For 13 crystals that contain tantalum, the formation energy and mean nearest-neighbour distance were computed with PBE in GPAW. The table shows them. For completeness: the mean atomic mass is derived from the formula alone.

```json
[
  {"crystal": "Ta2AlGa (Cmmm)", "formation energy (eV/atom)": -0.162, "mean nearest-neighbour distance (Å)": 2.84, "mean atomic mass (u)": 115},
  {"crystal": "TaNbW2 (C2/m)", "formation energy (eV/atom)": -0.055, "mean nearest-neighbour distance (Å)": 2.80, "mean atomic mass (u)": 160},
  {"crystal": "TaVIr2 (P4/mmm)", "formation energy (eV/atom)": -0.532, "mean nearest-neighbour distance (Å)": 2.69, "mean atomic mass (u)": 154},
  {"crystal": "TiTaRu2 (P4/mmm)", "formation energy (eV/atom)": -0.524, "mean nearest-neighbour distance (Å)": 2.69, "mean atomic mass (u)": 108},
  {"crystal": "TaCu2 (cubic Laves)", "formation energy (eV/atom)": 0.154, "mean nearest-neighbour distance (Å)": 2.59, "mean atomic mass (u)": 103},
  {"crystal": "TaAg3Te2S2 (Cmm2)", "formation energy (eV/atom)": -0.389, "mean nearest-neighbour distance (Å)": 2.52, "mean atomic mass (u)": 103},
  {"crystal": "TaCu3Te2S2 (Cmm2)", "formation energy (eV/atom)": -0.453, "mean nearest-neighbour distance (Å)": 2.42, "mean atomic mass (u)": 86},
  {"crystal": "TaNbN2 (P4/mmm)", "formation energy (eV/atom)": -0.926, "mean nearest-neighbour distance (Å)": 2.21, "mean atomic mass (u)": 75},
  {"crystal": "TaNb3N4 (Pm-3m)", "formation energy (eV/atom)": -0.965, "mean nearest-neighbour distance (Å)": 2.21, "mean atomic mass (u)": 64},
  {"crystal": "TaNbVC3 (P3m1)", "formation energy (eV/atom)": -0.559, "mean nearest-neighbour distance (Å)": 2.18, "mean atomic mass (u)": 60},
  {"crystal": "HfTa2W4N7 (C2/m)", "formation energy (eV/atom)": -0.494, "mean nearest-neighbour distance (Å)": 2.15, "mean atomic mass (u)": 98},
  {"crystal": "Ca2LaTaO6 (I4/m)", "formation energy (eV/atom)": -2.964, "mean nearest-neighbour distance (Å)": 2.14, "mean atomic mass (u)": 50},
  {"crystal": "YTaO4 (P-4m2)", "formation energy (eV/atom)": -3.034, "mean nearest-neighbour distance (Å)": 2.11, "mean atomic mass (u)": 56}
]
```

On the whole, the mean atomic mass is higher where the mean nearest-neighbour distance is larger. TaNb3N4 and HfTa2W4N7 go against this. The mean nearest-neighbour distance of TaNb3N4 is larger (2.21 Å against 2.15 Å), but its mean atomic mass is lower (64 u against 98 u). The mean nearest-neighbour distance ranges from 2.11 Å for YTaO4 to 2.84 Å for Ta2AlGa. For HfTa2W4N7 and Ca2LaTaO6, the mean nearest-neighbour distance hardly differs (2.15 Å, 2.14 Å), while the mean atomic mass does (98 u, 50 u).